For 10 point defects in crystals that contain phosphorus, we calculated the change in volume per atom, distance to the site's neighbours and maximum gap near the Fermi level with PBE, using the unnamed code. The results are collected in the table that follows.

| crystal | crystal structure | defect | change in volume (%) | mean distance to neighbours (Å) | max. gap near the Fermi level (eV) |
|---|---|---|---|---|---|
| RuP2 | Pnnm | Rh-doped, cell of 24 atoms | 0.21 | 2.393 | 0.2 |
| Ti2AlPt2P | R3m | Au-doped, cell of 24 atoms | 1.24 | 2.648 | 0.7 |
| Al2GaP3 | Cm | 12.5% Zn | −0.13 | 2.381 | 1.6 |
| Ga4As3P | R3m | Sn-doped, −0.5% biaxial strain in the (0001) plane, cell of 32 atoms | 1.38 | 2.601 | 0.3 |
| GaIn2P3 | Imm2 | Zn-doped, cell of 30 atoms | −1.81 | 2.406 | 0.7 |
| Ga3AsP2 | Cm | S-doped, cell of 36 atoms | 0.31 | 2.484 | 0.9 |
| Al5As3P2 | R3m | Sn-doped, cell of 30 atoms | 1.90 | 2.621 | 0.6 |
| Al5As2P3 | R3m | S-doped, cell of 40 atoms | −1.00 | 2.457 | 1.2 |
| Ga5InP6 | Cm | As-doped, cell of 24 atoms | 1.02 | 2.496 | 1.0 |
| Al4SbAsP2 | Pm | 25% Si | 1.13 | 2.447 | 0.4 |

The largest distance to the site's neighbours belongs to Au-doped Ti2AlPt2P (2.648 Å), while Al2GaP3 with 12.5% Zn has the smallest (2.381 Å). There is a general tendency in the table for a larger distance to the site's neighbours to go along with a larger change in volume per atom. One exception is Zn-doped GaIn2P3. Its distance to the site's neighbours of 2.406 Å is larger than the 2.381 Å of Al2GaP3 with 12.5% Zn, but its change in volume per atom, at −1.81 %, is smaller than that of Al2GaP3 with 12.5% Zn, at −0.13 %. The crystals S-doped Al5As2P3 and Al4SbAsP2 with 25% Si have nearly the same distance to the site's neighbours, 2.457 Å and 2.447 Å, yet their change in volume per atom differs clearly: −1.00 % against 1.13 %.